### Formation energy and maximum zone-centre phonon frequency without LO shift of crystals of space group P4_2/mnm

Using VASP with PBEsol, we calculated the formation energy and maximum zone-centre phonon frequency without LO shift for 13 crystals of space group P4_2/mnm. The table shows what came out. The mean atomic mass in the table is not a result of the calculations. It follows directly from the formula.

```
crystal  formation energy (eV/atom)  mean atomic mass (u)  max. phonon at Γ, no LO shift (cm⁻¹)
BeO                         -2.8264                  12.5                                967.01
SiO2                        -2.8231                  20.0                                925.95
MgTa2O6                     -2.9571                  53.6                                878.48
MgNb2O6                     -2.8231                  34.0                                851.22
GaN                         -0.5700                  41.9                                728.41
MoO2                        -1.8379                  42.6                                617.98
ZnO                         -1.4575                  40.7                                572.26
ZnF2                        -2.3001                  34.5                                506.29
NiF2                        -1.6364                  32.2                                493.77
CdO                         -0.9980                  64.2                                488.59
GaP                         -0.3193                  50.3                                394.20
WSe2                        -0.0984                 113.9                                294.16
GaSb                        -0.0407                  95.7                                230.82
```

BeO has the highest maximum zone-centre phonon frequency without LO shift here, 967.01 cm⁻¹, while GaSb has the lowest maximum zone-centre phonon frequency without LO shift, 230.82 cm⁻¹. On the whole, the formation energy goes down as the maximum zone-centre phonon frequency without LO shift goes up: where the maximum zone-centre phonon frequency without LO shift is higher, the formation energy tends to be lower. Not every pair fits. GaN has a maximum zone-centre phonon frequency without LO shift of 728.41 cm⁻¹ and ZnF2 one of 506.29 cm⁻¹, so the maximum zone-centre phonon frequency without LO shift of GaN is higher, but the formation energy of GaN is higher: -0.5700 eV/atom, compared with -2.3001 eV/atom for ZnF2.